### Band gaps of crystals of space group P4/mmm

Calculated values, MS2 in GPAW 26.7.0: band gaps for 7 crystals of space group P4/mmm, one row per crystal. Geometries: relaxed earlier with PBEsol, then kept fixed for these calculations. The mean atomic mass is not a result of the calculations. It follows from the formula.

| crystal | band gap (eV) | mean atomic mass (u) |
|---|---|---|
| ScAlN2 | 1.1 | 25.0 |
| CaCuO2 | 0.0 | 33.9 |
| ScGaN2 | 0.0 | 35.7 |
| KTi2BiO6 | 2.3 | 44.0 |
| LiAgCl2 | 1.7 | 46.4 |
| ScInN2 | 0.7 | 46.9 |
| BaPd2As2 | 0.0 | 100.0 |

I checked whether the mean atomic mass tracks the band gap, and in this set it does not in any clear way. Replacing one element by the next in its group, ScAlN2 1.1 eV, ScGaN2 0.0 eV, ScInN2 0.7 eV, changes the band gap without a consistent direction.